Films that contain tantalum: density of states near the Fermi level and work function

Below are PBEsol results for 11 films that contain tantalum. The calculations were run in Quantum ESPRESSO 7.5 and give the density of states near the Fermi level and work function of each crystal. All calculations start from structures that PBE had already relaxed.

```
crystal          crystal structure                     film  DOS within 0.2 eV of the Fermi level (states/eV per atom)  work function (eV)
TiTaNbC3(110)                 I4mm                    6.7 Å                                                      0.242               3.667
TaV(100)                      Cmmm                    4.8 Å                                                      0.977               3.724
TaN(10-10)                   P-62m                   15.1 Å                                                      0.370               3.914
TaMo(100)                     Cmmm                    9.7 Å                                                      1.283               3.968
TaSi2(001)                    Fddd                   13.0 Å                                                      0.612               4.383
TaNbAsP(010)                  Imm2                    5.1 Å                                                      0.990               4.519
Ta5Mo2N7(11-20)                  –  10 Å, Mo at the surface                                                      0.456               4.525
TaB(001)                 rock salt                    4.6 Å                                                      0.273               4.666
TaWMo(010)                    Fmm2                    9.2 Å                                                      0.739               4.750
Ta2AsP(010)                   Imm2                    8.6 Å                                                      0.660               4.769
TaReSi4(110)                  C2/m                    9.0 Å                                                      0.420               4.926
```

Within this set, the density of states near the Fermi level does not follow the work function in any evident way. TaNbAsP(010) and Ta5Mo2N7(11-20) are almost equal in work function. They are far apart in density of states near the Fermi level: 0.990 states/eV per atom against 0.456 states/eV per atom. Their values of work function are 4.519 eV and 4.525 eV. Of all crystals listed, TaReSi4(110) has the largest work function (4.926 eV). TiTaNbC3(110) has the smallest work function (3.667 eV).